Values of gap between filled and empty levels and maximum atomic spin moment for 6 point defects in crystals that contain zinc follow. They were calculated with PBE in CP2K. Before these calculations, each structure was relaxed with PBEsol.

| crystal | crystal structure | defect | gap between filled and empty levels (eV) | max. spin moment of an atom (μB) |
|---|---|---|---|---|
| ZnCdO2 | P3m1 | Co-doped, cell of 36 atoms | 0.000 | 2.7 |
| ZnCdSeS | Pmm2 | Mn-doped, +0.75% biaxial strain in the (100) plane, cell of 32 atoms | 0.819 | 4.6 |
| MgZnSi2O6 | R3 | 25% V | 0.218 | 1.1 |
| Zn2SiO4 | I-42d | Si vacancy, cell of 27 atoms | 0.439 | 0.8 |
| ZnHgSiSe4 | I-4 | Bi-doped, cell of 35 atoms | 0.066 | 0.2 |
| ZnCdW2O8 | P2 | H interstitial, cell of 25 atoms | 0.293 | 0.8 |

Mn-doped ZnCdSeS has the largest gap between filled and empty levels (0.819 eV), Co-doped ZnCdO2 the smallest gap between filled and empty levels (0.000 eV). The maximum atomic spin moment does not follow the gap between filled and empty levels in any clear way here.